### Calculated values: formation energy and density of crystals of space group Pnma that contain phosphorus

All values below are calculated results, not measurements: formation energy and density of 9 crystals of space group Pnma that contain phosphorus, obtained with MACE-MPA-0 using MACE 0.3.16.

| crystal | formation energy (eV/atom) | density (g/cm³) |
|---|---|---|
| CoWP | −0.464 | 12.66 |
| WP | −0.420 | 12.21 |
| FeMoP | −0.620 | 8.43 |
| Co2P | −0.538 | 7.79 |
| MnCoP | −0.674 | 7.11 |
| CrP | −0.563 | 5.64 |
| AlSiP3 | −0.272 | 2.70 |
| LiMgP | −0.682 | 2.14 |
| Li2MgP | −0.531 | 1.74 |

The highest density in the table belongs to CoWP (12.66 g/cm³), the lowest to Li2MgP (1.74 g/cm³). In this set, formation energy does not follow density in any clear way. The 3 crystals that contain cobalt have a mean density of 9.19 g/cm³, the rest a mean of 5.48 g/cm³.